Using GPAW 26.7.0, I obtained the density of states near the Fermi level and surface energy of 10 films with (11-20) faces at the PBEsol level. These calculated values are listed in the table.

```
crystal,crystal structure,film,DOS within 0.2 eV of the Fermi level (states/eV per atom),surface energy (J/m²)
CdNiHg2Pb2(11-20),R-3m,4.6 Å,0.520,0.6
Si3C(11-20),P3m1,11.8 Å,0.186,0.6
PdTeSe(11-20),P3m1,9.7 Å,0.319,0.8
HfN(11-20),wurtzite,3.5 Å,0.479,1.1
LuYPCl(11-20),R3m,7.8 Å,0.515,1.1
Y3Si2I(11-20),P-3m1,6.2 Å,0.938,1.3
CaMn2P2(11-20),P-3m1,5.6 Å,0.588,1.4
Al3Rh(11-20),P-6m2,8.7 Å,0.558,1.6
CoCuPt(11-20),P3m1,4.0 Å,1.268,2.2
NbVN2(11-20),P-6m2,5.7 Å,0.832,2.8
```

In this set, the density of states near the Fermi level is highest for CoCuPt(11-20) and lowest for Si3C(11-20), at 1.268 states/eV per atom and 0.186 states/eV per atom respectively. As a rule, though not without exception, a crystal with a higher density of states near the Fermi level also has a higher surface energy here. An exception is CdNiHg2Pb2(11-20): its density of states near the Fermi level of 0.520 states/eV per atom is higher than that of HfN(11-20) (0.479 states/eV per atom), but its surface energy is lower, 0.6 J/m² compared with 1.1 J/m².